Results for crystals of space group Im-3m: mean nearest-neighbour distance, heat capacity at 300 K and Grüneisen parameter

For 18 crystals of space group Im-3m, the mean nearest-neighbour distance, heat capacity at 300 K and Grüneisen parameter were calculated with PET-OMAD-S, using UPET. The values are collected below.

\begin{tabular}{lrrr}
\hline
crystal & mean nearest-neighbour distance (Å) & isobaric heat capacity at 300 K (J/(K·mol of atoms)) & Grüneisen parameter at 300 K \\
\hline
Y4CuIr3 & 2.9365 & 25 & 1.76 \\
Mg4Ag3Au & 2.8337 & 25 & 2.14 \\
Nb7Au & 2.8250 & 24 & 1.78 \\
Mg4AgAu3 & 2.8223 & 25 & 2.29 \\
Sc4Cu3Ag & 2.8215 & 24 & 1.69 \\
ScZr3Ru4 & 2.7808 & 24 & 1.68 \\
Sc4CuRu3 & 2.7477 & 24 & 1.57 \\
Sc3TiRu4 & 2.7104 & 24 & 1.68 \\
Ti4FeRe3 & 2.6416 & 23 & 1.65 \\
ScAl3Ir4 & 2.6315 & 23 & 1.84 \\
Ti4Fe3Re & 2.5707 & 23 & 1.66 \\
Ti4Be3Ru & 2.5664 & 21 & 1.42 \\
Al4NiRh3 & 2.5546 & 23 & 1.99 \\
Al4CoRu3 & 2.5476 & 22 & 1.78 \\
RuOs3Si4 & 2.5366 & 23 & 2.41 \\
Al4Ni3Pt & 2.5337 & 23 & 2.22 \\
Ru3OsSi4 & 2.5254 & 23 & 2.43 \\
Al4Co3Os & 2.4911 & 22 & 1.67 \\
\hline
\end{tabular}

In most cases a crystal whose heat capacity at 300 K is higher than another's also has a mean nearest-neighbour distance that is larger. Ru3OsSi4 and Ti4Be3Ru go the other way. Although the heat capacity at 300 K of Ru3OsSi4 is higher (23 J/(K·mol of atoms) versus 21 J/(K·mol of atoms)), its mean nearest-neighbour distance of 2.5254 Å is smaller than the 2.5664 Å found for Ti4Be3Ru. No crystal here has a mean nearest-neighbour distance above that of Y4CuIr3, which is 2.9365 Å, and none has one below that of Al4Co3Os, which is 2.4911 Å.